## Films that contain oxygen: minimum direct gap, electron affinity, mean nearest-neighbour distance and surface energy

Here are 6 films that contain oxygen, each with its minimum direct gap, electron affinity, mean nearest-neighbour distance and surface energy. The numbers come from calculations with PBE, run in CP2K.

```json
[
  {"crystal": "YTaO4(010)", "crystal structure": "P2_1/c", "film": "4.9 Å", "minimum direct gap (eV)": 4.3, "electron affinity (eV)": 3.28, "mean nearest-neighbour distance (Å)": 1.93, "surface energy (J/m²)": 0.7},
  {"crystal": "SiGeO4(010)", "crystal structure": "P2_12_12", "film": "4.7 Å", "minimum direct gap (eV)": 3.6, "electron affinity (eV)": 4.10, "mean nearest-neighbour distance (Å)": 1.66, "surface energy (J/m²)": 0.4},
  {"crystal": "SiO2(100)", "crystal structure": "P4_12_12", "film": "5.0 Å", "minimum direct gap (eV)": 6.6, "electron affinity (eV)": 2.23, "mean nearest-neighbour distance (Å)": 1.64, "surface energy (J/m²)": 0.7},
  {"crystal": "Al2CO(11-20)", "crystal structure": "R3m", "film": "8.1 Å", "minimum direct gap (eV)": 0.2, "electron affinity (eV)": 4.46, "mean nearest-neighbour distance (Å)": 1.88, "surface energy (J/m²)": 1.4},
  {"crystal": "ScTaO4(100)", "crystal structure": "Cmmm", "film": "13.4 Å", "minimum direct gap (eV)": 1.7, "electron affinity (eV)": 5.67, "mean nearest-neighbour distance (Å)": 1.92, "surface energy (J/m²)": 1.6},
  {"crystal": "TiO2(010)", "crystal structure": "Pnma", "film": "3.7 Å", "minimum direct gap (eV)": 3.4, "electron affinity (eV)": 4.52, "mean nearest-neighbour distance (Å)": 1.83, "surface energy (J/m²)": 0.3}
]
```

Look down the table, and a pattern appears. A larger minimum direct gap generally goes with a smaller electron affinity. ScTaO4(100) and Al2CO(11-20) go against this tendency. ScTaO4(100) has the larger minimum direct gap, 1.7 eV against 0.2 eV. Yet its electron affinity is larger, 5.67 eV against 4.46 eV.